# Density and volume per atom in a set of crystals of space group P-3m1 that contain tellurium

Listed here are 10 crystals of space group P-3m1 that contain tellurium together with their density and volume per atom. The values come from SevenNet-l3i5 calculations run in SevenNet 0.13.0. The mean atomic mass is not a result of the calculations. It follows directly from the formula.

| crystal | density (g/cm³) | mean atomic mass (u) | volume per atom (Å³) |
|---|---|---|---|
| Ge2SnTeSe2 | 5.9 | 91.6 | 25.962 |
| In3Te2S | 6.2 | 105.3 | 28.041 |
| Ga3Te2S | 5.8 | 82.7 | 23.875 |
| Eu3Te2S | 6.4 | 123.9 | 32.189 |
| SnPb2TeSe2 | 7.3 | 136.4 | 30.891 |
| La2Te2S | 5.2 | 113.0 | 36.240 |
| CdSn2Te3 | 6.4 | 122.1 | 31.520 |
| Al3Te2S | 4.7 | 61.4 | 21.805 |
| Bi2Te | 8.4 | 181.9 | 35.916 |
| Ge2SnTe3 | 6.2 | 107.8 | 29.038 |

Crystals with a larger volume per atom tend to have a higher mean atomic mass as well. For La2Te2S and SnPb2TeSe2, the relation is reversed. The volume per atom of La2Te2S is larger (36.240 Å³ against 30.891 Å³), but its mean atomic mass is lower (113.0 u against 136.4 u). A similar volume per atom does not mean a similar mean atomic mass. For La2Te2S and Bi2Te, the volume per atom is 36.240 Å³ and 35.916 Å³, while the mean atomic mass is 113.0 u and 181.9 u.